# The gap between filled and empty levels and defect formation energy of hydrogen vacancies

The table lists the gap between filled and empty levels and defect formation energy of 16 hydrogen vacancies. The values were calculated with PBE in VASP.

```
crystal	crystal structure	defect	gap between filled and empty levels (eV)	defect formation energy (eV)
KCuH3	I4/mcm	H vacancy (1-fold site), cell of 29 atoms	0.00	0.20
BaTiTe2H2	Pmm2	H vacancy (1-fold site), +0.75% biaxial strain in the (100) plane, cell of 23 atoms	0.12	0.21
BaSrH4	P4/mmm	H vacancy, cell of 23 atoms	0.00	0.74
AlGaH6	Imma	H vacancy (next to 1 Al and 1 Ga), cell of 31 atoms	0.00	0.78
CsH	CsCl type	H vacancy, cell of 31 atoms	0.39	0.79
CaMgH4	P2_1/m	H vacancy (site 3 of 4), cell of 23 atoms	0.51	1.27
Sr2FeH6	Fm-3m	H vacancy, cell of 35 atoms	0.74	1.49
KNaH2S2	Pm	H vacancy (site 2 of 2), cell of 35 atoms	0.23	1.56
ZnH2O2	–	H vacancy, sheet, cell of 34 atoms	0.13	2.67
CsLiH4SO5	Cm	H vacancy (site 2 of 3), cell of 23 atoms	0.31	2.70
RbNaH2O2	Pm	H vacancy (site 2 of 2), cell of 47 atoms	0.78	2.71
CaCdH4O4	–	H vacancy (site 2 of 2), sheet, cell of 19 atoms	0.50	2.93
LiHO	–	H vacancy, sheet, cell of 23 atoms	0.88	3.00
MgH4Cl2O2	C2/m	H vacancy, cell of 35 atoms	1.32	3.10
H4NF	P6_3mc	H vacancy (site 1 of 2), cell of 35 atoms	1.90	3.17
LiHF2	R-3m	H vacancy, −2% biaxial strain in the (0001) plane, cell of 31 atoms	1.18	3.88
```

The H vacancy in LiHF2 has the highest defect formation energy in the table (3.88 eV). The lowest belongs to the H vacancy in KCuH3 (0.20 eV). Most crystals with a higher defect formation energy also show a larger gap between filled and empty levels.

The H vacancy in ZnH2O2 goes against this tendency when set beside the H vacancy in CsH. Its defect formation energy is higher (2.67 eV against 0.79 eV). Its gap between filled and empty levels is smaller (0.13 eV against 0.39 eV). An additional exception involves the H vacancy in CsLiH4SO5 and the H vacancy in CaMgH4. The H vacancy in CsLiH4SO5 has a higher defect formation energy, with 2.70 eV against 1.27 eV for the H vacancy in CaMgH4. Its gap between filled and empty levels of 0.31 eV is nevertheless smaller than the 0.51 eV of the H vacancy in CaMgH4. Averaged over the 3 crystals that contain lithium, the defect formation energy is 3.19 eV. Averaged over the others, it is 1.66 eV. Only neutral defects are considered. The pure elements serve as the source and sink of the exchanged atoms.